### Crystals of space group Pbcn compared by band gaps

Using PBEsol in GPAW, we computed the band gaps of 8 crystals of space group Pbcn. The table summarizes what came out. The mean atomic mass in the table is not a calculated result. It follows directly from the formula.

```
crystal,band gap (eV),mean atomic mass (u)
PbSe2,0.0,122
Fe2N,0.0,42
NbVO4,0.0,35
ZrS2,0.5,52
Ru2Si3,0.5,57
Os2Si3,0.8,93
In2O3,0.9,56
TaAlO4,3.3,45
```

The mean band gap is 1.4 eV among the 3 crystals that contain oxygen and 0.4 eV among those that do not. Knowing the band gap of a crystal in this set does not tell you much about its mean atomic mass.